The table below lists the lattice parameter a and density of 8 crystals of space group Pm-3m that contain mercury, calculated with PBE in VASP.

| crystal | a (Å) | density (g/cm³) |
|---|---|---|
| Cd3HgO4 | 4.82 | 8.897 |
| Hg2Ge3 | 5.26 | 7.063 |
| Pr4Hg | 5.90 | 6.178 |
| HgS6 | 6.31 | 2.597 |
| Hg2Se3 | 5.33 | 7.078 |
| YZn3Hg | 4.91 | 6.797 |
| ZrHg3Sn | 5.35 | 8.784 |
| NaCa3Hg | 5.98 | 2.666 |

At the upper end of the lattice parameter a values is HgS6 with 6.31 Å. At the lower end is Cd3HgO4 with 4.82 Å. There is a general tendency for the lattice parameter a to be smaller in crystals whose density is higher, with some departures. An exception is ZrHg3Sn: its density (8.784 g/cm³) is higher than that of YZn3Hg (6.797 g/cm³), yet its lattice parameter a (5.35 Å) is larger than that of YZn3Hg (4.91 Å).